**Worked example with crystals of space group R3m that contain arsenic and their band gap, density and lattice parameter a**

We calculated the band gap, density and lattice parameter a for 7 crystals of space group R3m that contain arsenic and collected the results in the table below. The method was optB88-vdW, and the program was CP2K 2026.2. Note for beginners: the mean atomic mass was obtained from the chemical formula alone, not from the calculations.

| crystal | band gap (eV) | density (g/cm³) | a (Å) | mean atomic mass (u) |
|---|---|---|---|---|
| ZnTlAsSe | 0.000 | 6.20 | 4.33 | 105.91 |
| GaBSbAs | 0.000 | 5.42 | 3.36 | 69.30 |
| In2SbAs | 0.000 | 5.28 | 4.56 | 106.58 |
| Ga2In3As5 | 0.000 | 5.15 | 4.28 | 85.85 |
| Al6GaBiAs6 | 0.000 | 4.24 | 4.13 | 63.58 |
| Al3In2As3P2 | 0.636 | 4.01 | 4.12 | 59.73 |
| Al6GaAs6P | 1.324 | 3.64 | 4.03 | 50.87 |

- The mean atomic mass and the lattice parameter a tended to move together. Crystals whose mean atomic mass was higher mostly had a lattice parameter a that was larger.
- The trend did not hold for every pair. GaBSbAs had the higher mean atomic mass (69.30 u against 59.73 u), yet its lattice parameter a (3.36 Å) was smaller than that of Al3In2As3P2 (4.12 Å).
- The lattice parameter a was largest for In2SbAs at 4.56 Å and smallest for GaBSbAs at 3.36 Å.